The minimum direct gaps of crystals that contain phosphorus

We calculated the minimum direct gaps of 14 crystals that contain phosphorus. The method was HSE06, and the program was PySCF. The results fill the table below. Before these calculations, the structures had been relaxed with PBE. Unlike the other values, the mean atomic mass is fixed by the formula alone.

<table>
<tr><th>crystal</th><th>structure</th><th>minimum direct gap (eV)</th><th>mean atomic mass (u)</th></tr>
<tr><td>Al2AsP</td><td>P3m1</td><td>2.615</td><td>40.0</td></tr>
<tr><td>Al2AsP</td><td>P-4m2</td><td>2.247</td><td>40.0</td></tr>
<tr><td>Al3As2P</td><td>P3m1</td><td>2.831</td><td>43.6</td></tr>
<tr><td>Al4As3P</td><td>Amm2</td><td>2.154</td><td>45.5</td></tr>
<tr><td>Al4SbAsP2</td><td>P-42m</td><td>1.196</td><td>45.8</td></tr>
<tr><td>AlInP2</td><td>R3m</td><td>2.155</td><td>50.9</td></tr>
<tr><td>Li3LaSbP</td><td>P3m1</td><td>1.404</td><td>52.1</td></tr>
<tr><td>Ga3AsP2</td><td>P3m1</td><td>1.677</td><td>57.7</td></tr>
<tr><td>Ga2AsP</td><td>P3m1</td><td>1.349</td><td>61.3</td></tr>
<tr><td>Li3LaBiP</td><td>P3m1</td><td>1.297</td><td>66.6</td></tr>
<tr><td>AlGaIn2As2P2</td><td>Pm</td><td>1.070</td><td>67.3</td></tr>
<tr><td>GaInAsP</td><td>P3m1</td><td>0.309</td><td>72.6</td></tr>
<tr><td>OsP2</td><td>Pnnm</td><td>1.763</td><td>84.1</td></tr>
<tr><td>In4SbAsP2</td><td>P-42m</td><td>0.157</td><td>89.7</td></tr>
</table>

The minimum direct gap ranges from 0.157 eV for In4SbAsP2 up to 2.831 eV for Al3As2P. There is a clear trend. A larger minimum direct gap tends to come with a lower mean atomic mass. A few crystals may break it. Not every crystal fits. OsP2 has a larger minimum direct gap than Al4SbAsP2, 1.763 eV against 1.196 eV. Yet its mean atomic mass is higher, 84.1 u against 45.8 u. On average, the minimum direct gap is 0.923 eV for the 4 crystals that contain indium, and 1.853 eV for the others.